## Table of density, formation energy and volume per atom for crystals that contain oxygen

The following table holds calculated values of the density, formation energy and volume per atom for 12 crystals that contain oxygen. The calculations were done with SevenNet-l3i5 in SevenNet 0.13.0. The column with the mean atomic mass is given by the formula alone and is not a calculated result.

\begin{tabular}{lrrrrr}
\hline
crystal & structure & density (g/cm³) & formation energy (eV/atom) & mean atomic mass (u) & volume per atom (Å³) \\
\hline
NaScRu2O6 & I-42m & 5.4 & -1.546 & 37 & 11.317 \\
LiInO2 & I4\_1/amd & 5.6 & -1.721 & 38 & 11.408 \\
KCuH2O2 & Amm2 & 3.0 & -0.699 & 23 & 12.444 \\
CuScO2 & P6\_3/mmc & 4.5 & -2.375 & 35 & 13.043 \\
HfTiPb2O6 & P4/mmm & 9.1 & -2.407 & 74 & 13.425 \\
Ga2Cd4O7 & P6\_3/mmc & 6.2 & -1.220 & 54 & 14.338 \\
Ba2SrSn3O9 & P-3m1 & 6.6 & -2.179 & 57 & 14.425 \\
PbZrO3 & Pnma & 7.9 & -2.426 & 69 & 14.577 \\
Ba2RuO4 & I4/mmm & 6.6 & -2.002 & 63 & 15.866 \\
ZrSO & P2\_13 & 4.8 & -2.457 & 46 & 15.992 \\
La2O3 & P-3m1 & 6.5 & -3.439 & 65 & 16.606 \\
ScGaP2O8 & P-4 & 2.3 & -2.470 & 25 & 18.018 \\
\hline
\end{tabular}

The highest formation energy in the table is found for KCuH2O2 (-0.699 eV/atom), and the lowest for La2O3 (-3.439 eV/atom). Where the formation energy is higher, the volume per atom is mostly smaller. Against this tendency, Ba2RuO4 has a higher formation energy than HfTiPb2O6 (-2.002 eV/atom against -2.407 eV/atom) and still a larger volume per atom (15.866 Å³ against 13.425 Å³). The formation energy is almost equal for PbZrO3 (-2.426 eV/atom) and ScGaP2O8 (-2.470 eV/atom), whereas the volume per atom differs clearly, at 14.577 Å³ against 18.018 Å³.